### Crystals that contain phosphorus: volume per atom and bulk modulus

The values of volume per atom and bulk modulus in the table come from PBEsol calculations in VASP 6.6.1 on 12 crystals that contain phosphorus.

<table>
<tr><th>crystal</th><th>structure</th><th>volume per atom (Å³)</th><th>bulk modulus (GPa)</th></tr>
<tr><td>Ga2In2SbP3</td><td>Amm2</td><td>24.71</td><td>64.5</td></tr>
<tr><td>AlGa2SbP2</td><td>Cm</td><td>22.75</td><td>72.1</td></tr>
<tr><td>Ga3As2P</td><td>P3m1</td><td>21.77</td><td>74.0</td></tr>
<tr><td>Al2GaP3</td><td>Imm2</td><td>20.35</td><td>86.3</td></tr>
<tr><td>ZnBeGe2As2P2</td><td>C2</td><td>19.68</td><td>79.0</td></tr>
<tr><td>LiHgP</td><td>half-Heusler</td><td>18.57</td><td>60.7</td></tr>
<tr><td>YP2</td><td>P6/mmm</td><td>18.06</td><td>98.0</td></tr>
<tr><td>SrZnPF</td><td>P4/nmm</td><td>17.71</td><td>65.6</td></tr>
<tr><td>Ga3P2N</td><td>P3m1</td><td>17.09</td><td>98.9</td></tr>
<tr><td>Al3P2N</td><td>I-4m2</td><td>16.43</td><td>108.9</td></tr>
<tr><td>TaNbP2</td><td>Pc</td><td>15.50</td><td>209.8</td></tr>
<tr><td>LuScP2O8</td><td>I-4m2</td><td>10.97</td><td>160.0</td></tr>
</table>

A higher bulk modulus tends to go with a smaller volume per atom in this set. One exception involves Al2GaP3 and SrZnPF. The bulk modulus of Al2GaP3 is higher (86.3 GPa against 65.6 GPa), but its volume per atom is larger (20.35 Å³ against 17.71 Å³). A similar exception appears for AlGa2SbP2 and LiHgP: the bulk modulus of AlGa2SbP2 is higher than that of LiHgP (72.1 GPa against 60.7 GPa), but the volume per atom of AlGa2SbP2 is larger (22.75 Å³ against 18.57 Å³). Averaged over the 5 crystals that contain gallium, the volume per atom comes to 21.33 Å³, against 16.70 Å³ for the rest. Of all entries, Ga2In2SbP3 has the largest volume per atom, at 24.71 Å³, and LuScP2O8 has the smallest, at 10.97 Å³. Despite a similar bulk modulus, 64.5 GPa for Ga2In2SbP3 and 65.6 GPa for SrZnPF, the two differ clearly in the volume per atom: 24.71 Å³ against 17.71 Å³.